Calculations with LDA in SIESTA supplied the band gaps shown here for 8 crystals that contain selenium. Relaxation of the structures had been done with PBE ahead of these runs. Mean atomic mass is not a calculated result but follows from the chemical formula.

| crystal | structure | mean atomic mass (u) | band gap (eV) |
|---|---|---|---|
| Li3PSeS3 | Amm2 | 28.4 | 2.3 |
| Mg3Se2S | P3m1 | 43.8 | 2.5 |
| Zn5SeS4 | R3m | 53.4 | 1.4 |
| Mg4Te2SeS | P4/mmm | 57.9 | 0.7 |
| ZnSiSe3 | R3c | 66.1 | 0.0 |
| ZnPbSeS | Pmm2 | 95.9 | 0.2 |
| GePbSeS | Pmm2 | 97.7 | 0.0 |
| GaTlSe2 | I222 | 108.0 | 0.2 |

As a rule, though not always, the entries with a higher mean atomic mass show a smaller band gap. GaTlSe2 and ZnSiSe3 run against this tendency: GaTlSe2 has the higher mean atomic mass of the two (108.0 u against 66.1 u), yet its band gap is larger (0.2 eV against 0.0 eV).